Computed density of states near the Fermi level, distance to the site's neighbours and change in volume per atom for point defects in crystals that contain sulfur

We report here the density of states near the Fermi level, distance to the site's neighbours and change in volume per atom of 7 point defects in crystals that contain sulfur, as calculated at the PBEsol level in the unnamed code.

| crystal | crystal structure | defect | DOS within 0.4 eV of the Fermi level (states/eV per atom) | mean distance to neighbours (Å) | change in volume (%) |
|---|---|---|---|---|---|
| Cd3SeS2 | P-3m1 | 5.56% Bi | 0.2 | 2.921 | 1.7 |
| PaSO | half-Heusler | P-doped, cell of 24 atoms | 1.5 | 2.600 | 0.4 |
| Cu3AsS4 | Pmn2_1 | Te-doped, cell of 32 atoms | 0.3 | 2.515 | 2.6 |
| V5S4 | I4/m | Ni-doped, cell of 27 atoms | 0.6 | 2.448 | 0.1 |
| Co2NiS4 | spinel | 12.5% As | 0.4 | 2.372 | 1.2 |
| ZnCuS2 | P3m1 | 12.5% P, +2% biaxial strain in the (0001) plane | 0.6 | 2.313 | -0.3 |
| Cu2GeS3 | Imm2 | N-doped, cell of 30 atoms | 0.2 | 1.900 | -3.1 |

A larger distance to the site's neighbours is, on the whole, accompanied by a larger change in volume per atom. This tendency is not without exceptions. Cd3SeS2 with 5.56% Bi has a larger distance to the site's neighbours than Te-doped Cu3AsS4 (2.921 Å against 2.515 Å), yet its change in volume per atom is smaller (1.7 % against 2.6 %). The mean distance to the site's neighbours is 2.243 Å for the 3 crystals that contain copper and 2.585 Å for those that do not. Of the crystals considered, Cd3SeS2 with 5.56% Bi has the largest distance to the site's neighbours, at 2.921 Å, whereas N-doped Cu2GeS3, at 1.900 Å, has the smallest.